**Work function and surface energy for a set of films that contain nitrogen**

The work function and surface energy of 10 films that contain nitrogen are collected here. Each value is the result of a calculation with PBE in VASP.

| crystal | crystal structure | film | work function (eV) | surface energy (J/m²) |
|---|---|---|---|---|
| TaNb2N3(10-10) | R32 | 5.9 Å | 4.1 | 2.878 |
| ScAlN2(11-20) | R-3m | 4.6 Å | 3.6 | 2.829 |
| ZnGeN2(10-10) | R-3m | 5.2 Å | 5.3 | 1.038 |
| Hf3CN2(110) | I4/mmm | 4.6 Å | 2.7 | 1.698 |
| Ti3WCN(010) | Imm2 | 4.3 Å | 3.5 | 1.858 |
| GaInN2(11-20) | R-3m | 4.8 Å | 4.7 | 1.532 |
| VWN2(11-20) | P-6m2 | 5.7 Å | 4.5 | 2.536 |
| Sc4AlN5(100) | C2/m | 9.1 Å | 3.4 | 3.298 |
| Ti3NbN4(110) | P4/mmm | 8.6 Å | 2.9 | 1.171 |
| YIn2N3(10-10) | P-3m1 | 5.9 Å | 4.9 | 2.054 |

Sc4AlN5(100) has the highest surface energy in the table, 3.298 J/m². The lowest surface energy belongs to ZnGeN2(10-10), at 1.038 J/m². No clear trend links the work functions to the surface energies in these data.